## A table of mean nearest-neighbour distance, density of states near the Fermi level and density for crystals of three elements

Using PBEsol in VASP, we calculated the mean nearest-neighbour distance, density of states near the Fermi level and density of 16 crystals of three elements, and the results are listed below. Mean atomic mass needs no calculation of the crystal. It is fixed by the formula.

| crystal | mean nearest-neighbour distance (Å) | DOS within 0.2 eV of the Fermi level (states/eV per atom) | density (g/cm³) | mean atomic mass (u) |
|---|---|---|---|---|
| Na2LiF6 (P321) | 2.10 | 1.74 | 2.70 | 18.55 |
| Cu2PF (P-4m2) | 2.16 | 0.25 | 5.47 | 44.27 |
| Ta2Si3C5 (I-4m2) | 1.94 | 0.42 | 7.09 | 50.62 |
| Al3Co2Ag (P2/m) | 2.45 | 0.54 | 6.51 | 51.11 |
| ScInP2 (P4/mmm) | 2.67 | 0.34 | 4.71 | 55.43 |
| Mg4AuAs3 (P-6m2) | 2.70 | 0.30 | 5.02 | 64.87 |
| Ta2MoSi6 (I4/mmm) | 2.63 | 0.22 | 8.24 | 69.60 |
| AlCuSn (I4mm) | 2.68 | 0.37 | 6.56 | 69.75 |
| TiTaSi2 (Pmmm) | 2.58 | 0.55 | 7.99 | 71.25 |
| LaGaNi4 (P-6m2) | 2.50 | 0.60 | 8.50 | 73.90 |
| GeSn3C2 (P3m1) | 2.26 | 0.27 | 6.42 | 75.46 |
| Ni3Cu3Sn2 (Amm2) | 2.54 | 0.53 | 9.60 | 75.52 |
| TiTaGe2 (Cmmm) | 2.59 | 0.51 | 9.69 | 93.52 |
| V2Cu3Ir3 (P-4m2) | 2.59 | 0.93 | 14.12 | 108.65 |
| Hf5Co4Ni (P4/mmm) | 2.69 | 0.98 | 13.12 | 118.69 |
| TlHgBr3 (cubic perovskite) | 2.96 | 0.16 | 6.55 | 128.94 |

Of all entries, V2Cu3Ir3 has the highest density at 14.12 g/cm³, and Na2LiF6 has the lowest density at 2.70 g/cm³. Crystals with a higher mean atomic mass tend to have a higher density as well, though there are exceptions. Exceptions exist. Take TlHgBr3: its mean atomic mass, 128.94 u, is higher than that of LaGaNi4, 73.90 u. Yet its density, 6.55 g/cm³, is lower than that of LaGaNi4, 8.50 g/cm³. TlHgBr3 has the heavier atoms, yet it is less dense than LaGaNi4. Its atoms take up more room, 32.7 Å³ per atom compared with 14.4 Å³, and that fully accounts for the result, because density is mean atomic mass over volume per atom.